Each row of the table is one of 11 point defects in crystals that contain silicon. The columns give defect formation energy and density of states near the Fermi level, calculated with PBE and the unnamed program.

| crystal | crystal structure | defect | defect formation energy (eV) | DOS within 0.4 eV of the Fermi level (states/eV per atom) |
|---|---|---|---|---|
| Ni3IrSi4 | Pm | Ir interstitial, cell of 33 atoms | 2.057 | 0.3 |
| Si2GeSnC2 | P3m1 | Si-on-Sn antisite (site 2 of 2), cell of 36 atoms | -1.466 | 0.1 |
| Ni3PtSi4 | Pmc2_1 | Pt interstitial, cell of 33 atoms | 0.614 | 0.3 |
| ZrNiRuSi2 | I-4m2 | Ru vacancy, cell of 24 atoms | 1.305 | 0.5 |
| ZrSi2 | Fddd | Zr vacancy, cell of 35 atoms | 2.790 | 0.4 |
| TiCoPd3Si10 | R3m | Pd-on-Si antisite (site 9 of 10), cell of 45 atoms | -1.217 | 0.4 |
| LaIrSi3 | I4mm | Ir vacancy, cell of 24 atoms | 3.639 | 0.4 |
| BaSi2 | CdI2 type | Ba interstitial, cell of 55 atoms | 5.027 | 0.4 |
| HfSi | Pnma | Si vacancy, cell of 31 atoms | 0.902 | 0.4 |
| TaSi4C5 | P3m1 | Si interstitial, cell of 41 atoms | 2.804 | 0.2 |
| Ti2SiGe | P2/m | Ge vacancy, cell of 23 atoms | 1.780 | 0.8 |

For the Ba interstitial in BaSi2 the defect formation energy is 5.027 eV, the highest value in the table. For the Si-on-Sn antisite in Si2GeSnC2 it is -1.466 eV, the lowest value. Plotting the density of states near the Fermi level against the defect formation energy would give a scattered picture. In this table the two show no clear connection. The defects are neutral. Their energies are for atoms exchanged with the pure elements.